Each row is one of 10 films that contain zirconium, with its mean nearest-neighbour distance and density of states near the Fermi level as calculated with PBE in VASP.

| crystal | crystal structure | film | mean nearest-neighbour distance (Å) | DOS within 0.2 eV of the Fermi level (states/eV per atom) |
|---|---|---|---|---|
| YZr2Cu3(110) | – | 7 Å, Zr at the surface | 2.8276 | 1.3 |
| SrZrGaSb(010) | Amm2 | 6.3 Å | 2.8140 | 1.2 |
| Zr2Zn(101) | I4/mmm | 9.5 Å | 2.9178 | 1.1 |
| ZrIr3(111) | Cu3Au type | 11.5 Å | 2.7643 | 1.0 |
| Zr2NiPt(010) | P2_1/m | 4.2 Å | 2.5107 | 1.0 |
| ZrNb2N3(10-10) | – | 8 Å, Zr at the surface | 2.1801 | 0.4 |
| Zr2NbN3(10-10) | – | 8 Å, Nb at the surface | 2.2125 | 0.4 |
| ZrTiNi2Si4(100) | – | 8 Å, Zr at the surface | 2.4123 | 0.4 |
| ZrSi2(001) | – | 9 Å, Zr at the surface | 2.5401 | 0.4 |
| ZrHfCN(110) | P4/mmm | 4.6 Å | 2.2276 | 0.3 |

As a rough rule in this table, a larger mean nearest-neighbour distance goes along with a higher density of states near the Fermi level, with some exceptions. Not every pair fits. With 2.2276 Å, ZrHfCN(110) has a larger mean nearest-neighbour distance than ZrNb2N3(10-10) (2.1801 Å), and still its density of states near the Fermi level of 0.3 states/eV per atom is lower than that of ZrNb2N3(10-10), 0.4 states/eV per atom. Here's one grouping: 3 crystals that contain nitrogen, with a mean density of states near the Fermi level of 0.4 states/eV per atom, and the others, with a mean of 0.9 states/eV per atom.